Here are density of states near the Fermi level and substitution energy of 6 point defects in crystals that contain hafnium. Every number comes from an LDA calculation in GPAW.

| crystal | crystal structure | defect | DOS within 0.4 eV of the Fermi level (states/eV per atom) | substitution energy (eV) |
|---|---|---|---|---|
| Hf3Si3P8 | Imm2 | Ta-doped, cell of 28 atoms | 0.4 | 0.85 |
| HfWN | P31m | P-doped, cell of 27 atoms | 0.4 | 3.28 |
| HfTi3Si8 | C222 | V-doped, cell of 24 atoms | 0.3 | 0.42 |
| HfTaC2 | R-3m | Ti-doped, cell of 28 atoms | 0.3 | 0.34 |
| ZrHfN2 | P-6m2 | P-doped, cell of 36 atoms | 0.3 | 4.00 |
| HfC | rock salt | Sc-doped, cell of 32 atoms | 0.2 | 1.03 |

There is no discernible trend of density of states near the Fermi level with substitution energy among these entries. For the defects: neutral charge state, with the pure elements as the reservoir for exchanged atoms.